The substitution energy and density of states near the Fermi level of 7 bismuth-doped crystals that contain germanium in this table come from PBE calculations in Quantum ESPRESSO 7.5.

```
crystal      crystal structure                      defect  substitution energy (eV)  DOS within 0.4 eV of the Fermi level (states/eV per atom)
Ni3Pd3Si2Ge                P-6  Bi-doped, cell of 27 atoms                     2.446                                                       0.27
WMo3Si4Ge4                P4mm  Bi-doped, cell of 24 atoms                     3.344                                                       0.24
Pd6Si2Ge                    P3  Bi-doped, cell of 27 atoms                     1.777                                                       0.22
Ge2Sn                    P-3m1  Bi-doped, cell of 24 atoms                     0.509                                                       0.21
Si2GeC                      Cm  Bi-doped, cell of 32 atoms                     1.877                                                       0.16
Si4Ge5Sn2C                  Cm  Bi-doped, cell of 24 atoms                     0.885                                                       0.16
Si5GeC4                     Cm  Bi-doped, cell of 30 atoms                     4.736                                                       0.15
```

Bi-doped Ni3Pd3Si2Ge has the highest density of states near the Fermi level in the table, 0.27 states/eV per atom, and Bi-doped Si5GeC4 the lowest, 0.15 states/eV per atom. No clear trend links the density of states near the Fermi level to the substitution energy in these crystals. Split by whether they contain carbon, the crystals give mean density of states near the Fermi level values of 0.16 states/eV per atom (3 crystals) and 0.23 states/eV per atom (the rest).

Defect energies are for neutral defects, with atoms exchanged with the pure elements.